## A table of minimum direct gaps for crystals that contain boron

In this example, VASP 6.6.1 and HSE06 were used to calculate the minimum direct gaps for 15 crystals that contain boron, and the results are collected in the table below. These calculations start from structures that had already been relaxed with LDA. Unlike the other columns, the mean atomic mass comes from the formula alone, not from the calculations.

| crystal | structure | minimum direct gap (eV) | mean atomic mass (u) |
|---|---|---|---|
| Al3BAs4 | R3m | 1.15 | 48.93 |
| NaBSe2 | P3m1 | 0.28 | 47.94 |
| Al3BSb4 | P-4m2 | 0.81 | 72.35 |
| In3BN4 | Cm | 1.05 | 51.41 |
| AlBAs2 | R3m | 1.47 | 46.91 |
| B4C | R-3m | 2.53 | 11.05 |
| B3SbAsP | Imm2 | 1.22 | 43.35 |
| AlB3P4 | P-43m | 1.62 | 22.91 |
| LiBSe2 | P3m1 | 0.82 | 43.92 |
| BN | wurtzite | 10.05 | 12.41 |
| BP | zinc blende | 4.41 | 20.89 |
| LiBS2 | P3m1 | 2.28 | 20.47 |
| Al3BN4 | P-43m | 4.67 | 18.47 |
| AlB3As2P2 | R3m | 2.30 | 33.90 |
| B2SbAs | R3m | 2.42 | 54.58 |

- Next, compare minimum direct gap and mean atomic mass. In this table, a larger minimum direct gap usually goes along with a lower mean atomic mass.
- Not every pair follows it. Compare B2SbAs and B3SbAsP: the minimum direct gap of B2SbAs is 2.42 eV, that of B3SbAsP is 1.22 eV, but for the mean atomic mass we find 54.58 u for B2SbAs and 43.35 u for B3SbAsP, so the mean atomic mass of B2SbAs is higher.
- On average, the minimum direct gap is 5.26 eV for the 3 crystals that contain nitrogen and 1.78 eV for the remaining ones.